Results: band gaps of crystals of space group R-3

The values of band gaps shown here for 9 crystals of space group R-3 come from r2SCAN+D3(BJ) calculations carried out in GPAW 26.7.0. No calculation is needed for the mean atomic mass, which is fixed by the chemical formula.

```
crystal  band gap (eV)  mean atomic mass (u)
CdPSe3             1.7                    76
PI3                2.2                   103
BiI3               2.7                   147
SbBr3              2.9                    90
CrGeTe3            0.6                   101
VSn2Se6            0.0                    85
Si2H2O3            6.9                    15
S                  2.1                    32
Se                 1.4                    79
```

Of all the entries, Si2H2O3 comes out with the largest band gap (6.9 eV) and VSn2Se6 with the smallest band gap (0.0 eV). We see no consistent pattern between the mean atomic mass and the band gap among these entries. The 3 crystals that contain selenium have a mean band gap of 1.0 eV, compared with 2.9 eV for the rest.